This table gives the electron affinity, ionisation energy and band gap of 7 films that contain germanium. All values were calculated with PBEsol using Quantum ESPRESSO.

\begin{tabular}{lrrrrr}
\hline
crystal & crystal structure & film & electron affinity (eV) & ionisation energy (eV) & band gap (eV) \\
\hline
Si2Ge5C(11-20) & P3m1 & 9.4 Å & 4.500 & 4.816 & 0.316 \\
Na3AlGeSe(010) & Ima2 & 20.6 Å & 2.198 & 2.632 & 0.433 \\
Si2Ge3Sn(010) & Imm2 & 12.1 Å, H-capped & 3.616 & 4.145 & 0.529 \\
Ag2GeS3(010) & Cmc2\_1 & 10.4 Å & 4.632 & 5.582 & 0.951 \\
SiGe(110) & zinc blende & 9.8 Å, H-capped & 3.494 & 4.474 & 0.980 \\
Si4GeSn(010) & Cm & 6.0 Å, H-capped & 3.389 & 4.776 & 1.387 \\
SiGeN2O(010) & Cm & 6.0 Å & 4.686 & 6.598 & 1.912 \\
\hline
\end{tabular}

There is a general tendency for the ionisation energy to be higher when the electron affinity is larger. This does not hold for Si2Ge3Sn(010) and Si4GeSn(010). Although the electron affinity of Si2Ge3Sn(010) is larger (3.616 eV compared with 3.389 eV), its ionisation energy of 4.145 eV is lower than the 4.776 eV of Si4GeSn(010).